We calculated the mean nearest-neighbour distance, band gap and formation energy of 13 crystals of three elements with HSE06, using VASP 6.6.1, and the results are collected in the table.

| crystal | mean nearest-neighbour distance (Å) | band gap (eV) | formation energy (eV/atom) |
|---|---|---|---|
| Ca5Mg3C16 (Fmmm) | 1.623 | 3.3 | 0.148 |
| YAsO3 (R3m) | 1.873 | 5.6 | -2.552 |
| LaCuO2 (P6_3/mmc) | 1.971 | 3.9 | -2.485 |
| ZnSnO3 (R-3) | 2.036 | 3.4 | -1.603 |
| SrHfO3 (I4/mcm) | 2.176 | 5.7 | -3.549 |
| Al2BAs3 (Imm2) | 2.215 | 1.4 | -0.327 |
| Ga3InS6 (P1) | 2.274 | 2.9 | -0.736 |
| CoSiGe (P4/nmm) | 2.333 | 0.0 | -0.124 |
| InAgS2 (I-42d) | 2.501 | 1.5 | -0.548 |
| ZnSnAs2 (I-42d) | 2.516 | 0.7 | -0.274 |
| Al4CuIr (P4/mmm) | 2.518 | 0.0 | -0.501 |
| HfTiSe4 (Pc) | 2.554 | 0.9 | -1.174 |
| SrYPb6 (Fm-3m) | 3.480 | 0.0 | -0.380 |

The mean nearest-neighbour distance spans from 1.623 Å for Ca5Mg3C16 up to 3.480 Å for SrYPb6. If we compare the mean nearest-neighbour distance with the band gap, the one generally rises as the other falls, though not in every case. One exception is SrHfO3 compared with Ca5Mg3C16. Although the mean nearest-neighbour distance of SrHfO3 is larger, at 2.176 Å against 1.623 Å, its band gap of 5.7 eV is larger than the 3.3 eV of Ca5Mg3C16. With mean nearest-neighbour distances of 2.176 Å and 2.215 Å, SrHfO3 and Al2BAs3 are nearly level, whereas their band gaps of 5.7 eV and 1.4 eV are not.